## A table of minimum direct gaps for crystals of four elements

For 8 crystals of four elements, the minimum direct gaps were calculated with PBE0@PBE using GPAW, and the results are collected in the following table. Structural relaxation had already been done with LDA, and the calculations use those structures. The mean atomic mass follows from the chemical formula alone and is not a result of the calculations.

\begin{tabular}{lrrr}
\hline
crystal & structure & minimum direct gap (eV) & mean atomic mass (u) \\
\hline
Ca4SiIBr3 & P-43m & 1.7 & 61.7 \\
CsPbBr2F & P4/mmm & 3.0 & 103.8 \\
MgCdSn2O4 & P4mm & 2.6 & 54.8 \\
CdBiClO2 & Cmcm & 3.9 & 77.8 \\
SrHf2SnO6 & Amm2 & 5.2 & 65.9 \\
BaBiClO2 & Cmcm & 5.3 & 82.8 \\
Zn5CdHg2Se8 & Pm & 2.1 & 92.0 \\
ZnCd2Te2Se & Imm2 & 2.2 & 104.1 \\
\hline
\end{tabular}

As far as this table shows, the minimum direct gap cannot be told from the mean atomic mass.